### Calculated density, Young's modulus and maximum zone-centre phonon frequency without LO shift for crystals that contain nickel

Here are 10 crystals that contain nickel with their density, Young's modulus and maximum zone-centre phonon frequency without LO shift. The values were calculated with PET-OMat-S, using UPET.

```
crystal      structure  density (g/cm³)  Young's modulus (GPa)  max. phonon at Γ, no LO shift (cm⁻¹)
TaAl2Ni          I-4m2             8.27                  132.4                                 366.9
TiNbAl3Ni3         R3m             5.98                  127.8                                 324.4
VNi3Si8           Cmmm             4.53                  101.1                                 414.5
Ni3Cu2AgGe2       Pmm2             8.95                   79.7                                 254.5
AlNiCuIr          Pmmm            11.22                  186.7                                 356.7
Al6NiPtRh4      P4/mmm             8.48                  179.3                                 383.6
Nb3ZnNi           I4mm             8.29                  122.5                                 237.2
VNiPt             Imm2            12.88                  248.6                                 239.9
Zn2CdNiO4         Amm2             5.43                   56.5                                 547.2
NiAg           WC type             9.70                  134.6                                 227.8
```

As a rough guide, the crystals whose Young's modulus is higher are mostly also the ones whose density is higher. The tendency does not hold for TaAl2Ni and Ni3Cu2AgGe2. Although TaAl2Ni has a higher Young's modulus (132.4 GPa against 79.7 GPa), its density (8.27 g/cm³) is lower than that of Ni3Cu2AgGe2 (8.95 g/cm³).